For 7 crystals that contain indium, the table gives band gaps as calculated with HSEsol in VASP 6.6.1. The crystal structures were relaxed beforehand with another method, PBE+D3(BJ). The column of mean atomic mass follows from the formula alone.

<table>
<tr><th>crystal</th><th>structure</th><th>band gap (eV)</th><th>mean atomic mass (u)</th></tr>
<tr><td>InSb3Te6</td><td>Cm</td><td>0.000</td><td>124.6</td></tr>
<tr><td>InSb3Te3Se3</td><td>Cm</td><td>0.310</td><td>110.0</td></tr>
<tr><td>GaInTe2</td><td>P6_3mc</td><td>0.567</td><td>109.9</td></tr>
<tr><td>In2Se3</td><td>Imm2</td><td>0.967</td><td>93.3</td></tr>
<tr><td>GaIn3Se4</td><td>Pm</td><td>0.990</td><td>91.3</td></tr>
<tr><td>GaIn3Se3S</td><td>P3m1</td><td>1.077</td><td>85.4</td></tr>
<tr><td>GaInSe2</td><td>P6_3mc</td><td>1.123</td><td>85.6</td></tr>
</table>

Looking at the band gap alone, the range runs from 0.000 eV for InSb3Te6 to 1.123 eV for GaInSe2. On the whole, the crystals with a higher mean atomic mass are those with a smaller band gap, with some exceptions.

Against the trend, the band gap of GaInSe2 (1.123 eV) is larger than that of GaIn3Se3S (1.077 eV), even though the mean atomic mass of GaInSe2 is higher, 85.6 u against 85.4 u. Taking the 3 crystals that contain tellurium as one group, their mean band gap is 0.292 eV, against 1.039 eV for the rest.